Below are 13 films that contain nitrogen. For each, mean nearest-neighbour distance and surface energy were calculated with PET-OMAD-S, using UPET 0.3.1.

<table>
<tr><th>crystal</th><th>crystal structure</th><th>film</th><th>mean nearest-neighbour distance (Å)</th><th>surface energy (J/m²)</th></tr>
<tr><td>In2PN(11-20)</td><td>P3m1</td><td>7.8 Å</td><td>2.2062</td><td>0.50</td></tr>
<tr><td>ZrHfN2(110)</td><td>P4/mmm</td><td>9.0 Å</td><td>2.1953</td><td>1.41</td></tr>
<tr><td>YScInN3(11-20)</td><td>P3m1</td><td>5.0 Å</td><td>2.1543</td><td>2.28</td></tr>
<tr><td>ZrHfN(100)</td><td>Pmn2_1</td><td>8.2 Å</td><td>2.1290</td><td>2.25</td></tr>
<tr><td>Nb4CN(010)</td><td>P2_1/m</td><td>7.8 Å</td><td>2.0903</td><td>2.85</td></tr>
<tr><td>TiMo3CN(100)</td><td>Imm2</td><td>4.3 Å</td><td>2.0684</td><td>2.23</td></tr>
<tr><td>Ti2N(001)</td><td>I4_1/amd</td><td>4.4 Å</td><td>2.0613</td><td>1.80</td></tr>
<tr><td>Sc2AlN3(001)</td><td>I4/mmm</td><td>6.5 Å</td><td>2.0457</td><td>1.08</td></tr>
<tr><td>VMoN2(10-10)</td><td>P-3m1</td><td>4.8 Å</td><td>1.9951</td><td>2.00</td></tr>
<tr><td>Ga2InN3(100)</td><td>Cmc2_1</td><td>9.9 Å</td><td>1.9349</td><td>1.70</td></tr>
<tr><td>InAlN2(11-20)</td><td>P3m1</td><td>9.8 Å</td><td>1.9220</td><td>1.45</td></tr>
<tr><td>Ca2PN3(001)</td><td>Cmce</td><td>16.8 Å</td><td>1.8833</td><td>1.19</td></tr>
<tr><td>BN(11-20)</td><td>wurtzite</td><td>5.1 Å</td><td>1.4633</td><td>2.41</td></tr>
</table>

Sorting by mean nearest-neighbour distance gives no clear order in the surface energy. The mean nearest-neighbour distance is largest for In2PN(11-20) (2.2062 Å) and smallest for BN(11-20) (1.4633 Å).